### Computed mean nearest-neighbour distance and ionisation energy across films that contain tellurium

For this exercise we computed the mean nearest-neighbour distance and ionisation energy of 17 films that contain tellurium with PBEsol, using the unnamed plane-wave code, and collected the results in the following table.

```
crystal             crystal structure                     film  mean nearest-neighbour distance (Å)  ionisation energy (eV)
ReMoTe2S2(110)                   Imm2                   10.1 Å                               2.4499                   4.719
Cd6TeS5(100)                       C2                   12.6 Å                               2.5077                   5.699
Zn4CdTe4Se(100)                  Imm2                    4.3 Å                               2.5079                   5.444
MgZnTe2(110)                        –  11 Å, Te at the surface                               2.6365                   5.491
HgZnTe2(110)                    I-42d                   13.4 Å                               2.6471                   4.996
Hg2TeSe(11-20)                   P3m1                    8.9 Å                               2.6474                   5.221
MgZn2Cd2Te5(11-20)                R3m                    6.7 Å                               2.6624                   5.322
MgZnHgTe3(100)                   Imm2                    8.9 Å                               2.6804                   5.245
Sc2Ge2Te4Se(010)                   Cm                    5.8 Å                               2.6889                   5.010
Hg5Te3Se2(110)                      –  12 Å, Se at the surface                               2.7052                   5.081
BaMo3Te3(0001)                 P6_3/m                    4.6 Å                               2.7177                   4.653
MgCd3Te4(11-20)                   R3m                    9.2 Å                               2.7582                   5.430
Pb5Te2Se2S(11-20)                 R3m                    6.6 Å                               2.7980                   4.578
Sn3Te2Se(10-10)                 P-3m1                    7.6 Å                               2.8748                   4.848
CdPb3Te4(11-20)                  R-3m                    6.7 Å                               2.9389                   4.651
K2BiSbTe4(010)                   C2/m                    8.9 Å                               3.0167                   4.396
Sr5TeSe4(100)                    I4/m                   14.9 Å                               3.0374                   4.406
```

If you plot the ionisation energy against the mean nearest-neighbour distance, most points follow a falling trend, so a larger mean nearest-neighbour distance usually means a lower ionisation energy. You can see an exception in MgCd3Te4(11-20) and ReMoTe2S2(110): MgCd3Te4(11-20) has the larger mean nearest-neighbour distance of the two, 2.7582 Å compared with 2.4499 Å, and still its ionisation energy (5.430 eV) is higher than that of ReMoTe2S2(110) (4.719 eV). As for the mean nearest-neighbour distance, the two ends of the range are marked by Sr5TeSe4(100) with 3.0374 Å and by ReMoTe2S2(110) with 2.4499 Å.